### Table of minimum direct gaps for crystals of space group P3m1

For 11 crystals of space group P3m1, the minimum direct gaps were calculated with rSCAN in GPAW 26.7.0. The results follow. The crystal structures were relaxed beforehand with PBEsol. The column of mean atomic mass derives from composition alone.

<table>
<tr><th>crystal</th><th>mean atomic mass (u)</th><th>minimum direct gap (eV)</th></tr>
<tr><td>SiGe7</td><td>67.06</td><td>0.368</td></tr>
<tr><td>AlGa2Sb3</td><td>88.62</td><td>0.688</td></tr>
<tr><td>Al2GaSb3</td><td>81.49</td><td>0.892</td></tr>
<tr><td>AlGa3AsP3</td><td>50.50</td><td>1.509</td></tr>
<tr><td>YGaN2</td><td>46.66</td><td>1.561</td></tr>
<tr><td>MgCdSeS</td><td>61.94</td><td>2.226</td></tr>
<tr><td>Zn2BeSeS2</td><td>47.14</td><td>2.614</td></tr>
<tr><td>Si3SnC4</td><td>31.38</td><td>2.968</td></tr>
<tr><td>KAgB2H8</td><td>14.72</td><td>3.492</td></tr>
<tr><td>NaAgB2H8</td><td>13.38</td><td>3.772</td></tr>
<tr><td>LiAgB2H8</td><td>12.04</td><td>3.881</td></tr>
</table>

The mean atomic mass and the minimum direct gap broadly move in opposite directions across the table. An exception is AlGa2Sb3. With a higher mean atomic mass than SiGe7 (88.62 u and 67.06 u), it has the larger minimum direct gap (0.688 eV and 0.368 eV). The 3 crystals that contain silver have a mean minimum direct gap of 3.715 eV, against 1.603 eV for the others.